## Density, formation energy and mean nearest-neighbour distance of crystals that contain tin

The table below gives the density, formation energy and mean nearest-neighbour distance of 11 crystals that contain tin. All values come from PBEsol calculations carried out in VASP.

| crystal | density (g/cm³) | formation energy (eV/atom) | mean nearest-neighbour distance (Å) |
|---|---|---|---|
| Ag2Au3Sn (C2/m) | 14.299 | -0.0627 | 2.832 |
| ZrHfSn2O6 (P4mm) | 7.127 | -2.5563 | 2.092 |
| Hf3Si2Ge2SnO16 (P1) | 3.526 | -2.5566 | 1.725 |
| Ni6MoSn (P2_1/m) | 9.872 | -0.1627 | 2.484 |
| Ge2SnPb2C (I-4m2) | 7.365 | 0.7067 | 2.507 |
| Si4GeSnO12 (C2) | 3.366 | -2.4231 | 1.652 |
| Y2ZnPdSn4 (P4/mmm) | 7.829 | -0.5837 | 3.096 |
| TiSnO2 (R-3m) | 4.957 | -2.1219 | 2.238 |
| NiAg2Sn (F-43m) | 10.117 | 0.0208 | 2.757 |
| Ca2Sn3Pb3 (P-4m2) | 8.043 | -0.4100 | 3.365 |
| HfSn3Se8 (I-42m) | 6.472 | -0.4258 | 2.639 |

- Crystals with a higher density mostly have a larger mean nearest-neighbour distance as well.
- Ag2Au3Sn and Ca2Sn3Pb3 depart from the trend. With a density of 14.299 g/cm³, Ag2Au3Sn exceeds Ca2Sn3Pb3 (8.043 g/cm³), yet the mean nearest-neighbour distance of Ag2Au3Sn, 2.832 Å, is smaller than that of Ca2Sn3Pb3, 3.365 Å.
- Ca2Sn3Pb3 shows the largest mean nearest-neighbour distance in the table (3.365 Å), while Si4GeSnO12 shows the smallest (1.652 Å).